This entry collects the mean nearest-neighbour distance, band gap and surface energy of 13 films with (110) faces that contain oxygen. The values are results of PBE calculations performed with VASP 6.6.1.

| crystal | crystal structure | film | mean nearest-neighbour distance (Å) | band gap (eV) | surface energy (J/m²) |
|---|---|---|---|---|---|
| ScPO4(110) | I4_1/amd | 4.7 Å | 1.65 | 4.0 | 0.729 |
| TaAlO4(110) | C2/m | 10.9 Å | 1.85 | 3.8 | 0.863 |
| YNbO4(110) | C2/c | 14.4 Å | 1.95 | 3.6 | 0.996 |
| ZrTiO4(110) | Pmc2_1 | 7.2 Å | 1.88 | 3.4 | 0.361 |
| SrCO3(110) | Pnma | 8.4 Å | 1.52 | 3.1 | 0.588 |
| TaBiO4(110) | I4_1/amd | 10.6 Å | 1.94 | 3.0 | 0.533 |
| MgO(110) | zinc blende | 8.2 Å | 1.94 | 2.7 | 1.320 |
| Mg3ZnO4(110) | P4/mmm | 8.5 Å | 2.12 | 2.3 | 0.798 |
| SnSiO4(110) | I4_1/amd | 4.6 Å | 1.75 | 1.7 | 0.936 |
| VCrO4(110) | I4_1md | 4.6 Å | 1.77 | 0.4 | 0.537 |
| ZnCdO2(110) | P4/mmm | 9.2 Å | 2.20 | 0.0 | 0.378 |
| MnO(110) | rock salt | 4.7 Å | 2.12 | 0.0 | 1.104 |
| NbO2(110) | I4_1/a | 3.4 Å | 1.94 | 0.0 | 1.120 |

The values of surface energy lie between 0.361 J/m², found for ZrTiO4(110), and 1.320 J/m², found for MgO(110). Within this set of crystals, the surface energy shows no evident dependence on the band gap.